# Table of band gap, maximum zone-centre phonon frequency without LO shift and minimum optical phonon frequency for crystals of three elements

The table lists band gap, maximum zone-centre phonon frequency without LO shift and minimum optical phonon frequency for 9 crystals of three elements. All values were calculated at the revPBE+D3 level with SIESTA.

```
crystal           band gap (eV)  max. phonon at Γ, no LO shift (cm⁻¹)  min. optical phonon at Γ (cm⁻¹)
MgAgP (Pnma)                0.0                                 328.9                            17.67
GaIn2Sb3 (I-4m2)            0.0                                 205.8                            37.28
RbLuSe2 (R-3m)              2.1                                 173.8                            64.67
SrSnO3 (Imma)               1.4                                 690.4                            65.29
Al5BiP4 (I-4)               1.3                                 433.3                            99.91
MgZnO2 (Pmn2_1)             2.0                                 534.0                           100.69
Al5SbP4 (I-4)               1.4                                 435.2                           119.47
AlGaO3 (R3c)                3.7                                 713.4                           183.49
MgSiN2 (I-42d)              3.6                                 875.1                           300.23
```

A higher minimum optical phonon frequency mostly goes with a larger band gap here. Al5SbP4 and RbLuSe2 go against this tendency. Al5SbP4 has the higher minimum optical phonon frequency (119.47 cm⁻¹ against 64.67 cm⁻¹), but its band gap is smaller (1.4 eV against 2.1 eV). The mean band gap is 0.9 eV for the 3 crystals that contain phosphorus. It is 2.1 eV for all other entries.